## Mean nearest-neighbour distances across crystals of three elements

The mean nearest-neighbour distances of 11 crystals of three elements were calculated with PET-MAD-S 1.6 in UPET and are gathered in the table that follows. Mean atomic masses are listed for reference. They follow from the formulas rather than from the calculations.

```
crystal,mean nearest-neighbour distance (Å),mean atomic mass (u)
Li3AuF4 (I4/mmm),2.1072,36.7
Al4SbAs3 (P-43m),2.5024,56.8
Si3Bi4O12 (I-43d),1.7481,58.5
HfSnO4 (Pmma),1.9709,60.2
AlGa2As3 (P-4m2),2.4558,65.2
Li2CuBi (Heusler),2.7924,71.6
Cs2SiSe4 (C2/m),2.6700,87.1
Ag3AsSe4 (I-42m),2.4777,89.3
Cd2TeS (Pmmn),2.7684,96.1
GeSn3Te4 (R3m),2.9653,117.4
ZrSnTe4 (P-4m2),2.9241,120.1
```

Sorting the table by mean atomic mass shows the mean nearest-neighbour distance changing in the same direction in most cases, if not in all. Not every pair follows it, however. For Si3Bi4O12 the mean atomic mass is 58.5 u and for Li3AuF4 it is 36.7 u, so Si3Bi4O12 has the higher mean atomic mass, but its mean nearest-neighbour distance of 1.7481 Å is smaller than the 2.1072 Å found for Li3AuF4. A similar exception holds for HfSnO4 compared with Al4SbAs3: with 60.2 u against 56.8 u, HfSnO4 has the higher mean atomic mass, but its mean nearest-neighbour distance is smaller, at 1.9709 Å as opposed to 2.5024 Å for Al4SbAs3. The largest mean nearest-neighbour distance in the set belongs to GeSn3Te4 (2.9653 Å), and the smallest belongs to Si3Bi4O12 (1.7481 Å).